**Fluorine vacancies: maximum atomic spin moment and maximum gap near the Fermi level**

The table gives maximum atomic spin moment and maximum gap near the Fermi level for 7 fluorine vacancies, calculated with HSE06@PBE in GPAW 26.7.0. All calculations use structures relaxed with PBE.

| crystal | crystal structure | defect | max. spin moment of an atom (μB) | max. gap near the Fermi level (eV) |
|---|---|---|---|---|
| CaF2 | fluorite | F vacancy, cell of 23 atoms | 0.03 | 6.8 |
| BaSrF4 | Pmn2_1 | F vacancy (next to 3 Ba and 1 Sr), cell of 23 atoms | 0.04 | 6.6 |
| RbMgF3 | cubic perovskite | F vacancy, cell of 34 atoms | 0.04 | 6.6 |
| MgF2 | rutile | F vacancy, +1.5% biaxial strain in the (001) plane, cell of 23 atoms | 0.04 | 6.1 |
| PbClF | P4/nmm | F vacancy, cell of 23 atoms | 0.07 | 3.1 |
| BaZnBO3F | P-6 | F vacancy, cell of 27 atoms | 0.10 | 2.7 |
| Ba2Zr2N3F3 | P-4m2 | F vacancy (4-fold site), cell of 29 atoms | 0.12 | 1.4 |

Maximum gap near the Fermi level and maximum atomic spin moment tend to move in opposite directions in this table.